Point defects in crystals that contain oxygen and their maximum atomic spin moment and maximum gap near the Fermi level

Calculations with HSE06 in the unnamed code provided the maximum atomic spin moment and maximum gap near the Fermi level for the 12 point defects in crystals that contain oxygen in the following table. With PBE, the crystal structures had been relaxed prior to the calculations reported here.

| crystal | crystal structure | defect | max. spin moment of an atom (μB) | max. gap near the Fermi level (eV) |
|---|---|---|---|---|
| SnO2 | Pbcn | Ga-doped, cell of 24 atoms | 0.452 | 1.45 |
| TiO2 | P4_2/mnm | Ag-doped, cell of 48 atoms | 0.371 | 1.52 |
| LaCuO2 | R-3m | Cu interstitial, −1.5% biaxial strain in the (0001) plane, cell of 29 atoms | 0.113 | 1.98 |
| LaGd3O6 | Pm | P-doped, cell of 30 atoms | 6.882 | 2.38 |
| Zr2HfTiO8 | Pm | Bi-doped, cell of 48 atoms | 0.223 | 2.41 |
| HfZn2SnO6 | R3 | Hf vacancy, cell of 39 atoms | 0.641 | 2.49 |
| La2O3 | P-3m1 | As-doped, cell of 30 atoms | 0.475 | 2.72 |
| ScInO3 | R3c | Ce-doped, cell of 40 atoms | 0.911 | 3.08 |
| Sc2O3 | R-3c | 25% Pb | 0.192 | 3.16 |
| ZnSiO3 | R-3 | Zn-on-Si antisite, cell of 40 atoms | 0.223 | 4.14 |
| GaBO3 | R-3c | Zn-doped, cell of 40 atoms | 0.214 | 4.44 |
| Si2GeO6 | C2 | Ga-doped, cell of 36 atoms | 0.244 | 5.36 |

Among these crystals, the largest maximum gap near the Fermi level belongs to Ga-doped Si2GeO6, at 5.36 eV, and the smallest to Ga-doped SnO2, at 1.45 eV. No clear connection between maximum atomic spin moment and maximum gap near the Fermi level appears in these data.